For 10 crystals that contain hafnium, the band gaps were calculated with RPBE using VASP 6.6.1, and the results are collected in the table below. The crystal structures were relaxed beforehand with PBE, a different method from the one used for the values here. Mean atomic masses are included for reference. They are fixed by the composition and do not come from the calculations.

| crystal | structure | band gap (eV) | mean atomic mass (u) |
|---|---|---|---|
| HfSnO4 | Pmma | 2.87 | 60 |
| ZrHfO4 | I4_1/amd | 3.54 | 56 |
| ZrHf3O8 | I-42m | 4.48 | 63 |
| ZrHfGe2O8 | I-4m2 | 4.06 | 45 |
| Ba2HfTiO6 | Pmm2 | 2.41 | 60 |
| Ca2HfSnO6 | Amm2 | 3.13 | 47 |
| Hf3Ti2N5 | C2/m | 0.00 | 70 |
| Hf2TiN2 | R3m | 0.00 | 87 |
| HfTiO4 | P2/c | 2.85 | 48 |
| HfCdO3 | Cm | 2.16 | 68 |

Crystals with a larger band gap tend, on the whole, to have a lower mean atomic mass. ZrHf3O8 and HfTiO4 illustrate an exception: the band gap of ZrHf3O8 (4.48 eV) is larger than that of HfTiO4 (2.85 eV), but the mean atomic mass of ZrHf3O8 (63 u) is higher than that of HfTiO4 (48 u). As a rule, RPBE underestimates band gaps relative to measurement. Calculations of this kind do not show whether all of these crystals can be made, and some exist only on paper.